**Formation energy and Debye temperature of crystals of space group P4/mmm that contain tungsten**

Below you'll find formation energy and Debye temperature for 11 crystals of space group P4/mmm that contain tungsten. These are calculated values. I used UPET with PET-OMat-S.

| crystal | formation energy (eV/atom) | elastic Debye temperature (K) |
|---|---|---|
| Ta2PtW | -0.28 | 270.17 |
| Nb5Cr4W | 0.06 | 288.14 |
| MgPt2W | -0.50 | 313.65 |
| CoCuW2 | 0.22 | 325.03 |
| Ta2WMo3 | -0.15 | 328.21 |
| WMoN2 | 0.02 | 405.05 |
| Ti2Ru3W | -0.42 | 424.65 |
| TaCo6W | -0.15 | 464.52 |
| Ru3WSi2 | -0.44 | 466.36 |
| Al5AgWMo | -0.07 | 467.12 |
| TiCo6W | -0.18 | 500.88 |

The formation energy ranges from -0.50 eV/atom for MgPt2W to 0.22 eV/atom for CoCuW2. Debye temperature and formation energy don't seem related here. Neither one tells you much about the other. Ru3WSi2 and Al5AgWMo are close in Debye temperature (466.36 K, 467.12 K) but not in formation energy (-0.44 eV/atom, -0.07 eV/atom).